## Table of net spin moment per atom outside the frozen 4f shells and formation energy for crystals that contain manganese

The table lists the net spin moment per atom outside the frozen 4f shells and formation energy of 14 crystals that contain manganese, calculated with PBE+U in VASP. Mean atomic mass is determined by the formula and was not calculated.

| crystal | net moment per atom, without frozen 4f (μB) | formation energy (eV/atom) | mean atomic mass (u) |
|---|---|---|---|
| Ca3HoMn4O12 (Pm) | 0.65 | -2.66 | 34.85 |
| ErMn2F8 (I-42m) | 0.00 | -3.40 | 39.01 |
| CaPrMn4O7 (C2) | 0.00 | -2.41 | 39.44 |
| Sr4PrMn5O15 (C2/m) | 0.64 | -2.57 | 40.24 |
| CaHoMn2O6 (Pmn2_1) | 0.70 | -2.80 | 41.09 |
| Pr2MnGe2O8 (Imm2) | 0.00 | -2.83 | 46.92 |
| Sm2TiMnO6 (P2_1/c) | 0.00 | -3.44 | 49.95 |
| Er2Mn2O7 (Fd-3m) | 0.55 | -2.92 | 50.58 |
| BaHoMn2O6 (Cmmm) | 0.70 | -2.71 | 50.81 |
| Sm2MnCoO6 (P2_1/c) | 0.60 | -2.83 | 51.06 |
| BaPr2Mn2O7 (Cmcm) | 0.67 | -2.97 | 53.42 |
| Dy2MnSbO7 (Imma) | 0.36 | -2.96 | 55.79 |
| SrSm2MnO5 (P4/mbm) | 0.33 | -3.14 | 58.14 |
| EuEr2Mn9 (R-3m) | 0.09 | 0.17 | 81.74 |

With almost equal formation energies, -2.80 eV/atom for CaHoMn2O6 and -2.83 eV/atom for Pr2MnGe2O8, the two crystals still differ markedly in net spin moment per atom outside the frozen 4f shells: 0.70 μB against 0.00 μB. No clear relation between formation energy and net spin moment per atom outside the frozen 4f shells is apparent in this table.